Crystals of space group R-3m that contain platinum: formation energy, density of states near the Fermi level and volume per atom

This table holds calculated formation energy, density of states near the Fermi level and volume per atom for 9 crystals of space group R-3m that contain platinum. The method was PBE, run in VASP 6.6.1. Volumes from PBE tend to be a little too large. So the densities are a little too low. Calculations like these do not tell us whether every crystal here can be made. Some exist only on paper.

```
crystal	formation energy (eV/atom)	DOS within 0.2 eV of the Fermi level (states/eV per atom)	volume per atom (Å³)
Cu5Pt	0.3213	0.43	15.388
PdPt4	-0.0158	1.89	15.524
Cu3Pt2	-0.0563	0.48	13.701
PdPtSi4	-0.1336	0.46	15.625
Cd2AuPtGe2	-0.1804	0.34	21.421
Li2Cd4NiPt	-0.2872	0.38	16.939
Li2Mg4NiPt	-0.3766	0.42	16.304
CoPtSi4	-0.4618	0.20	14.493
Li2Al4NiPt	-0.6473	0.25	13.444
```

Of all the crystals here, PdPt4 has the highest density of states near the Fermi level: 1.89 states/eV per atom. At the other end sits CoPtSi4, with 0.20 states/eV per atom. On the whole, a crystal with a higher formation energy also has a higher density of states near the Fermi level. This is a tendency, not a law. Compare Cu5Pt and Cu3Pt2. Cu5Pt has the higher formation energy, 0.3213 eV/atom against -0.0563 eV/atom. But its density of states near the Fermi level, 0.43 states/eV per atom, is lower than the 0.48 states/eV per atom of Cu3Pt2.